## Crystals that contain magnesium and their mean nearest-neighbour distance and formation energy

So what we're looking at is mean nearest-neighbour distance and formation energy for 12 crystals that contain magnesium, all calculated with MACE-MPA-0 in MACE 0.3.16.

```
crystal,mean nearest-neighbour distance (Å),formation energy (eV/atom)
MgHg3Te4 (Cm),2.8547,-0.36
Mg2InPd (F-43m),2.8890,-0.36
MgNiSb (half-Heusler),2.6438,-0.42
Mg2ZnCdSe4 (Pm),2.5617,-0.96
Mg2PCl (P-6m2),2.5807,-0.98
MgZn4S3O2 (Imm2),2.1084,-1.23
Mg6Se5S (C2/m),2.6973,-1.27
MgCd3O4 (Pmmm),2.2762,-1.52
Mg2ZnCdO4 (Amm2),2.0068,-2.02
MgGeO3 (Cmcm),1.9520,-2.14
Mg2CdO3 (P-3m1),2.1817,-2.23
Mg3SnO4 (Cm),2.0240,-2.34
```

The mean nearest-neighbour distance spans from 1.9520 Å for MgGeO3 up to 2.8890 Å for Mg2InPd. If you sort by formation energy, you'll see that the mean nearest-neighbour distance mostly goes up along with it, so a higher formation energy tends to come with a larger mean nearest-neighbour distance. If you compare Mg2ZnCdSe4 with Mg6Se5S, it goes against the trend. Mg2ZnCdSe4 has the higher formation energy (-0.96 eV/atom against -1.27 eV/atom), and still its mean nearest-neighbour distance (2.5617 Å) is smaller than that of Mg6Se5S (2.6973 Å).